## Density, effective hole mass and effective electron mass of crystals that contain zinc

The table lists the density, effective hole mass and effective electron mass of 9 crystals that contain zinc, calculated with PBE+D3(BJ) in CP2K.

| crystal | structure | density (g/cm³) | hole mass (mₑ) | electron mass (mₑ) |
|---|---|---|---|---|
| ZnCdTeSe | Pmm2 | 5.58 | 0.144 | 0.1 |
| Zn2GeSnN4 | Pc | 6.19 | 0.316 | 0.1 |
| MgZn2CdO4 | Cm | 5.18 | 0.499 | 0.2 |
| K2ZnCdO3 | P2_1 | 4.30 | 0.751 | 0.2 |
| MgZn2Cd2Te5 | R3m | 5.29 | 0.215 | 0.1 |
| Zn2TeSe | P-4m2 | 5.47 | 0.186 | 0.1 |
| MgZn3CdO5 | Cm | 5.28 | 0.528 | 0.1 |
| ZnHgCl4 | P-4m2 | 4.28 | 1.107 | 0.5 |
| ZnCdSeS | Pmm2 | 5.01 | 0.249 | 0.1 |

In general, the density is lower where the effective electron mass is larger. Contrary to this tendency, the density of MgZn2CdO4 (5.18 g/cm³) is higher than that of ZnCdSeS (5.01 g/cm³), even though the effective electron mass of MgZn2CdO4 (0.2 mₑ) is larger than that of ZnCdSeS (0.1 mₑ).